This table records the density of states near the Fermi level, change in volume per atom and distance to the site's neighbours obtained for 11 point defects in crystals that contain niobium. All values were calculated with r2SCAN in VASP 6.6.1.

| crystal | crystal structure | defect | DOS within 0.4 eV of the Fermi level (states/eV per atom) | change in volume (%) | mean distance to neighbours (Å) |
|---|---|---|---|---|---|
| ZrNb3C4 | R-3m | 25% P | 0.393 | 10.515 | 2.62 |
| Zr2NbCN2 | Imm2 | Cl-doped, cell of 30 atoms | 0.344 | 3.478 | 2.55 |
| TaNbC2 | P-6m2 | 25% Hf | 0.634 | 1.467 | 2.33 |
| TiNb3C2N2 | P3m1 | 5.56% Hf | 0.488 | 0.419 | 2.29 |
| TaNbCN | Pmm2 | 12.5% O | 0.471 | 0.048 | 2.28 |
| Nb3Al | Pm-3n | Ti-doped, cell of 32 atoms | 1.172 | -0.050 | 3.01 |
| Nb3W | Pmmm | 16.7% Ta, −0.8% biaxial strain in the (100) plane | 0.987 | -0.332 | 2.82 |
| Nb | bcc | Pd-doped, cell of 32 atoms | 1.280 | -0.675 | 2.86 |
| HfNbAlC | P-3m1 | N-doped, cell of 32 atoms | 0.320 | -0.844 | 2.23 |
| Nb3Sn | Pm-3n | 12.5% Zn | 1.119 | -1.054 | 2.90 |
| Nb3Te | Pm-3n | 25% Se | 0.521 | -1.854 | 2.90 |

As a tendency, the density of states near the Fermi level was higher for crystals with a larger distance to the site's neighbours. One exception was ZrNb3C4 with 25% P: its distance to the site's neighbours was larger than that of TaNbC2 with 25% Hf (2.62 Å against 2.33 Å), yet its density of states near the Fermi level was lower (0.393 states/eV per atom against 0.634 states/eV per atom). The calculated density of states near the Fermi level was highest for Pd-doped Nb (1.280 states/eV per atom) and lowest for N-doped HfNbAlC (0.320 states/eV per atom).